Table of elastic constant C44 and lattice parameter a for crystals of space group P-42_1m

This table collects elastic constant C44 and lattice parameter a for 9 crystals of space group P-42_1m, all obtained from PET-OMat-S calculations in UPET.

| crystal | C44 (GPa) | a (Å) |
|---|---|---|
| TaVO4 | 70 | 4.73 |
| NaGe5 | 22 | 5.68 |
| HfTaO4 | 85 | 4.87 |
| HfVO4 | 104 | 4.71 |
| NbVO4 | 59 | 4.75 |
| RuWO4 | 91 | 4.85 |
| TiTaO4 | 93 | 4.76 |
| Ag3Se2 | 9 | 7.06 |
| NaSi5 | 36 | 5.36 |

The elastic constant C44 ranges from 9 GPa for Ag3Se2 to 104 GPa for HfVO4. Crystals with a higher elastic constant C44 mostly have a smaller lattice parameter a. One exception is HfTaO4 against NbVO4: HfTaO4 has the higher elastic constant C44 (85 GPa against 59 GPa), yet its lattice parameter a is larger (4.87 Å against 4.75 Å).